Formation energy, mean nearest-neighbour distance and density of crystals that contain barium

Calculations with PBE in VASP gave formation energy, mean nearest-neighbour distance and density for 11 crystals that contain barium. The results are listed below. Unlike the other values, the mean atomic mass is fixed by the formula.

```
crystal              mean atomic mass (u)  formation energy (eV/atom)  mean nearest-neighbour distance (Å)  density (g/cm³)
Ba2LaTaO6 (Amm2)                    69.05                      -2.976                               2.1635             6.23
BaZr2PbO6 (Cmcm)                    62.30                      -2.904                               2.2311             6.99
BaSr2Nb3O9 (P4/mmm)                 49.02                      -2.858                               2.2027             5.98
Ba3Ti2PbO9 (Amm2)                   57.26                      -2.626                               2.1373             6.72
BaTiO2 (R3m)                        54.30                      -2.102                               2.0814             4.91
BaSrRu2O6 (Imm2)                    52.31                      -1.764                               2.1320             6.73
BaMgSe2 (R-3m)                      79.89                      -1.535                               2.9683             4.67
BaSnS2 (P2_1/c)                     80.04                      -1.317                               2.7433             4.38
Ba2ScVN4 (P4mm)                     53.32                      -1.052                               2.1615             5.33
Ba3Sr3Pb2S2 (P-4m2)                115.34                      -1.014                               3.1648             4.66
BaAg4N2 (I4_1/amd)                  85.26                       0.345                               2.2898             7.19
```

The mean nearest-neighbour distance is largest for Ba3Sr3Pb2S2 (3.1648 Å) and smallest for BaTiO2 (2.0814 Å). A higher mean atomic mass mostly goes with a larger mean nearest-neighbour distance. Ba3Ti2PbO9 does not follow this. Its mean atomic mass is higher than that of BaSr2Nb3O9, 57.26 u against 49.02 u. Yet its mean nearest-neighbour distance is smaller: 2.1373 Å against 2.2027 Å.